### Crystals that contain germanium: refractive index, effective hole mass and static permittivity

The table lists refractive index, effective hole mass and static permittivity for 12 crystals that contain germanium, calculated with PBEsol in Quantum ESPRESSO.

```
crystal	structure	long-wavelength refractive index	hole mass (mₑ)	static relative permittivity
Zn3Si2GeN6	C2/m	2.705	0.74	50.06
TaIrGe	half-Heusler	4.292	0.65	25.75
Li2GeN2	I4/mmm	2.090	1.11	6.39
In2Ge2O7	Fd-3m	2.204	1.82	20.66
ZrPtGe	half-Heusler	4.158	0.39	20.76
Zn3SiGe2C3S3	P31m	2.859	0.51	11.36
CaGeN2	R-3m	2.309	0.82	9.65
SiGe3C4	P-43m	2.789	0.46	10.92
SiGeO4	I4_1md	1.973	1.25	13.07
CsKGeF6	P3m1	1.443	4.64	7.16
Si2GeSnO8	Immm	2.003	1.32	14.55
Ge3N4	P6_3/m	2.264	5.73	10.11
```

A larger effective hole mass tends to go with a lower refractive index. Ge3N4 and SiGeO4 break the pattern. The effective hole mass of Ge3N4 is larger (5.73 mₑ against 1.25 mₑ), but its refractive index is higher (2.264 against 1.973). A further exception is TaIrGe against SiGe3C4: its effective hole mass is larger (0.65 mₑ against 0.46 mₑ), but its refractive index is higher (4.292 against 2.789).